### Table of gap between filled and empty levels and maximum atomic spin moment for point defects in crystals that contain silicon

The table lists the gap between filled and empty levels and maximum atomic spin moment of 8 point defects in crystals that contain silicon. All values were calculated with HSE06@PBE in GPAW 26.7.0. A relaxation with PBE preceded these calculations.

```
crystal   crystal structure                            defect  gap between filled and empty levels (eV)  max. spin moment of an atom (μB)
Si3Ge3N8                P-6         C-doped, cell of 28 atoms                                       1.9                             0.231
SiGeO4                   C2         N-doped, cell of 36 atoms                                       3.2                             0.311
Si2GeN4              P2_1/m         C-doped, cell of 28 atoms                                       2.0                             0.238
SiO2                   C2/c        Bi-doped, cell of 36 atoms                                       1.6                             0.161
Si3SnO8                P2/m                           6.25% N                                       2.1                             0.278
LuYSi2O7                 C2                           14.3% N                                       2.3                             0.265
Si3GeO8                Cmmm                           6.25% N                                       3.0                             0.297
Ge2SiN4                  Cc  N interstitial, cell of 29 atoms                                       1.5                             0.176
```

There is a positive tendency. Where the maximum atomic spin moment is larger, the gap between filled and empty levels is mostly larger too. An exception: Si3SnO8 with 6.25% N has a larger maximum atomic spin moment than LuYSi2O7 with 14.3% N (0.278 μB against 0.265 μB). Its gap between filled and empty levels is smaller all the same (2.1 eV against 2.3 eV).